# Calculated effective electron mass, density and minimum direct gap of crystals that contain zirconium

For 8 crystals that contain zirconium, the effective electron mass, density and minimum direct gap listed here were obtained from calculations with LDA, carried out in GPAW 26.7.0. The mean atomic mass is not a result of the calculations. It follows directly from the chemical formula.

\begin{tabular}{lrrrrr}
\hline
crystal & structure & electron mass (mₑ) & density (g/cm³) & mean atomic mass (u) & minimum direct gap (eV) \\
\hline
Sc4ZrHfSi2O14 & Cm & 2.163 & 4.396 & 33.2 & 4.69 \\
ZrGeO4 & I-4m2 & 0.613 & 5.226 & 38.0 & 3.52 \\
KBaZrNbO6 & F-43m & 0.457 & 5.723 & 45.7 & 2.32 \\
Zr3HfO8 & C222 & 0.587 & 5.870 & 48.3 & 4.10 \\
BaSrZr2O6 & P4/mmm & 0.467 & 6.015 & 50.3 & 3.45 \\
ZrGeSn2O8 & Cmm2 & 0.312 & 6.505 & 44.1 & 2.15 \\
ZrHfO4 & I-4m2 & 0.598 & 6.769 & 55.6 & 4.30 \\
ZrIrSb & half-Heusler & 0.389 & 11.101 & 135.1 & 1.94 \\
\hline
\end{tabular}

The values of minimum direct gap lie between 1.94 eV, found for ZrIrSb, and 4.69 eV, found for Sc4ZrHfSi2O14. Crystals with a larger minimum direct gap tend, on the whole, to have a larger effective electron mass as well. An exception is found in Zr3HfO8 and ZrGeO4. The minimum direct gap of Zr3HfO8 is larger (4.10 eV against 3.52 eV), but its effective electron mass, at 0.587 mₑ, is smaller than that of ZrGeO4, at 0.613 mₑ. Averaged over the 3 crystals that contain hafnium, the minimum direct gap amounts to 4.36 eV. For the others, the average is 2.68 eV.